### Poisson's ratio, bulk modulus and elastic constant C13 calculated for crystals of space group I4/mmm

Here we turn to 9 crystals of space group I4/mmm, whose Poisson's ratio, bulk modulus and elastic constant C13 were calculated with MACE-MPA-0. All calculations were made in MACE 0.3.16, and the table below sets out the results.

```
crystal   Poisson's ratio  bulk modulus (GPa)  C13 (GPa)
KMn2As2             0.221                31.5         18
Sn4PbSe5            0.314                46.5         16
Y2Ga5In             0.250                62.4         44
Al6Cu2Ru            0.321                97.8         82
Sr3Al2O6            0.255               119.9         59
Al3Mo               0.271               151.7         56
TaNi2Si2            0.373               165.8        137
Ti2RuMo2            0.333               225.4        131
TaPt2               0.373               260.7        166
```

A higher bulk modulus mostly goes together with a higher elastic constant C13 in this table, although some crystals depart from this. Al3Mo is an exception: its bulk modulus is higher than that of Al6Cu2Ru (151.7 GPa against 97.8 GPa), yet its elastic constant C13 is lower, 56 GPa against 82 GPa. Of all the crystals in the table, TaPt2 has the highest elastic constant C13, 166 GPa, and Sn4PbSe5 the lowest, 16 GPa.